# Calculated band gap, ionisation energy and electron affinity of films that contain oxygen

The table lists the band gap, ionisation energy and electron affinity of 14 films that contain oxygen, calculated with HSEsol in VASP 6.6.1. Structures had been relaxed with r2SCAN before these calculations.

| crystal | crystal structure | film | band gap (eV) | ionisation energy (eV) | electron affinity (eV) |
|---|---|---|---|---|---|
| Ta2O5(001) | C2/c | 8.0 Å | 4.39 | 9.5 | 5.099 |
| GeO2(0001) | P3_221 | 5.7 Å | 3.81 | 9.4 | 5.547 |
| TiGeO4(010) | Cmmm | 13.0 Å | 2.83 | 8.9 | 6.111 |
| BiVO4(110) | I4_1/amd | 5.2 Å | 4.69 | 8.8 | 4.155 |
| MgV2O6(010) | C2/m | 6.9 Å | 4.29 | 8.8 | 4.521 |
| HfTiO4(100) | I-4m2 | 5.8 Å | 4.12 | 7.8 | 3.639 |
| TiO2(001) | Pnma | 18.1 Å | 4.10 | 7.7 | 3.568 |
| LiGaPb2O6(10-10) | P-31m | 14.0 Å | 1.27 | 7.4 | 6.173 |
| ScInO3(0001) | R-3 | 19.1 Å | 4.46 | 7.2 | 2.787 |
| CaTiO3(001) | Pnma | 5.3 Å | 4.50 | 7.0 | 2.551 |
| Sr2TiSnO6(100) | I4/m | 5.6 Å | 4.54 | 6.5 | 2.005 |
| Y2ScAlO6(11-20) | P-6m2 | 7.1 Å | 4.61 | 6.2 | 1.541 |
| MgZnO2(001) | I4_1/amd | 4.3 Å | 2.76 | 5.6 | 2.814 |
| LaZnSbO(100) | P4/nmm | 8.4 Å | 1.18 | 3.4 | 2.186 |

The largest electron affinity in the table belongs to LiGaPb2O6(10-10) (6.173 eV), the smallest to Y2ScAlO6(11-20) (1.541 eV). Ionisation energy and electron affinity tend to rise together in this table. BiVO4(110) goes against this: its ionisation energy is higher than that of LiGaPb2O6(10-10) (8.8 eV against 7.4 eV), yet its electron affinity is smaller (4.155 eV against 6.173 eV). Likewise, Ta2O5(001) and TiGeO4(010) do not follow the trend. Of the two, Ta2O5(001) has the higher ionisation energy (9.5 eV against 8.9 eV), while its electron affinity, 5.099 eV, is smaller than the 6.111 eV of TiGeO4(010).